Below are 6 crystals that contain antimony with their Young's modulus, volume per atom and elastic constant C12, each calculated with PBE using CP2K.

```
crystal           Young's modulus (GPa)  volume per atom (Å³)  C12 (GPa)
SnSb (rock salt)                     64                  30.2      15.71
AlGa2Sb3 (P3m1)                      71                  30.4      26.43
GaInSbAs (R3m)                       66                  30.3      29.23
AlTlSb2 (P-4m2)                      50                  34.6      19.11
B2SbAs (P-4m2)                      230                  16.2      16.04
Al2SbAs (P3m1)                       83                  26.9      35.63
```

Crystals with a higher Young's modulus mostly have a smaller volume per atom. One exception: AlGa2Sb3 has a higher Young's modulus than SnSb (71 GPa against 64 GPa), while its volume per atom is larger (30.4 Å³ against 30.2 Å³).

The volume per atom ranges from 16.2 Å³ for B2SbAs to 34.6 Å³ for AlTlSb2. The volume per atom averages 24.5 Å³ over the 3 crystals that contain arsenic and 31.7 Å³ over all others.